**Point defects in crystals that contain indium: change in volume per atom and distance to the site's neighbours**

Each row holds one of 10 point defects in crystals that contain indium, together with its change in volume per atom and distance to the site's neighbours. The values come from PBEsol calculations run in VASP 6.6.1.

```
crystal	crystal structure	defect	change in volume (%)	mean distance to neighbours (Å)
InN	zinc blende	Mn-doped, cell of 32 atoms	-1.84	1.937
In2CdSe4	P-42m	Au-doped, cell of 28 atoms	-1.35	2.565
InAuTe2	R3m	Pt-doped, cell of 28 atoms	-0.92	2.583
Al3Ga2In3N8	P3m1	Si-doped, cell of 48 atoms	-0.43	1.800
InAlN2	P3m1	11.1% Cd	-0.38	2.190
Al2Ga2InAs5	R3m	S-doped, cell of 30 atoms	0.32	2.529
GaInN2	P3m1	6.25% C, +2.4% biaxial strain in the (0001) plane	0.43	2.024
In5AsP4	R3m	S-doped, cell of 30 atoms	1.07	2.641
Ga2In2AsP3	Pm	12.5% Cd	1.09	2.540
AlInB4N6	Cm	Zn-doped, cell of 36 atoms	3.74	1.945
```

In this table, distance to the site's neighbours and change in volume per atom show no clear relation. For Au-doped In2CdSe4 the distance to the site's neighbours is 2.565 Å, for Ga2In2AsP3 with 12.5% Cd it is 2.540 Å, almost the same. The change in volume per atom differs clearly, with -1.35 % for Au-doped In2CdSe4 and 1.09 % for Ga2In2AsP3 with 12.5% Cd. The largest change in volume per atom in the table belongs to Zn-doped AlInB4N6, at 3.74 %, and the smallest to Mn-doped InN, at -1.84 %.